This memo reports the defect formation energy, maximum shift of a host atom, density of states near the Fermi level and outward shift of the neighbours of 14 point defects in crystals that contain germanium. All values were calculated with LDA using CP2K.

```
crystal     crystal structure                                                                  defect  defect formation energy (eV)  max. shift of a host atom (Å)  DOS within 0.4 eV of the Fermi level (states/eV per atom)  mean outward shift of neighbours (Å)
SiGe3Sn2                 P3m1                                     Ge-on-Si antisite, cell of 24 atoms                          -0.2                          0.038                                                        0.1                                  0.04
Ge3Sn                      Cm                       Sn-on-Ge antisite (site 2 of 9), cell of 24 atoms                           0.1                          0.147                                                        0.1                                  0.11
SiGe5Sn2                  R3m             Ge-on-Sn antisite (next to 1 Ge and 3 Sn), cell of 32 atoms                          -0.3                          0.152                                                        0.1                                 -0.12
Si2GeSnC2                  Cm                                     Sn-on-Ge antisite, cell of 36 atoms                           1.3                          0.127                                                        0.1                                  0.11
Si5Ge2SnC4                 Cm                              Si vacancy (site 2 of 5), cell of 23 atoms                          -0.2                          1.862                                                        0.2                                 -0.46
Si5Ge3SnC3                 Cm                              C vacancy (next to 3 Si), cell of 23 atoms                           0.7                          0.735                                                        0.2                                  0.51
Si3Ge4Sn                 P3m1                              Si vacancy (site 1 of 3), cell of 31 atoms                           2.9                          0.454                                                        0.2                                 -0.08
Si4Ge5Sn                  R3m                              Si vacancy (site 1 of 4), cell of 29 atoms                           2.7                          0.402                                                        0.2                                 -0.26
Si2GeC                   P3m1                                      Si-on-C antisite, cell of 36 atoms                          -0.7                          0.336                                                        0.2                                  0.30
Ge9Sn                     R3m                              Ge vacancy (site 8 of 9), cell of 29 atoms                           2.6                          0.395                                                        0.2                                 -0.33
GaGe3BiTe6                R3m                              Te vacancy (site 2 of 6), cell of 32 atoms                           1.2                          0.316                                                        0.3                                  0.32
ZrGeSb                 P4/nmm                                            Zr vacancy, cell of 23 atoms                           4.2                          0.188                                                        0.5                                 -0.04
Si3Ge                    R-3m                                            Ge vacancy, cell of 31 atoms                           3.6                          0.077                                                        0.5                                  0.03
Ti4AlGeC2               P-6m2  Al vacancy, −1.2% biaxial strain in the (0001) plane, cell of 31 atoms                           3.2                          0.027                                                        0.5                                  0.00
```

The data indicate that density of states near the Fermi level and defect formation energy tend to increase together. A higher density of states near the Fermi level is mostly accompanied by a higher defect formation energy. One exception is the Si-on-C antisite in Si2GeC, compared with the Sn-on-Ge antisite in Si2GeSnC2. Although the density of states near the Fermi level of the Si-on-C antisite in Si2GeC is higher (0.2 states/eV per atom against 0.1 states/eV per atom), its defect formation energy (-0.7 eV) is lower than that of the Sn-on-Ge antisite in Si2GeSnC2 (1.3 eV). A second exception is given by the Te vacancy in GaGe3BiTe6 and the Si vacancy in Si3Ge4Sn. Of the two, the higher density of states near the Fermi level belongs to the Te vacancy in GaGe3BiTe6 (0.3 states/eV per atom, against 0.2 states/eV per atom for the Si vacancy in Si3Ge4Sn), while its defect formation energy of 1.2 eV is nonetheless lower than the 2.9 eV of the Si vacancy in Si3Ge4Sn. The defect formation energy ranges from -0.7 eV for the Si-on-C antisite in Si2GeC to 4.2 eV for the Zr vacancy in ZrGeSb. The defects are neutral, and their energies refer to atoms exchanged with the pure elements.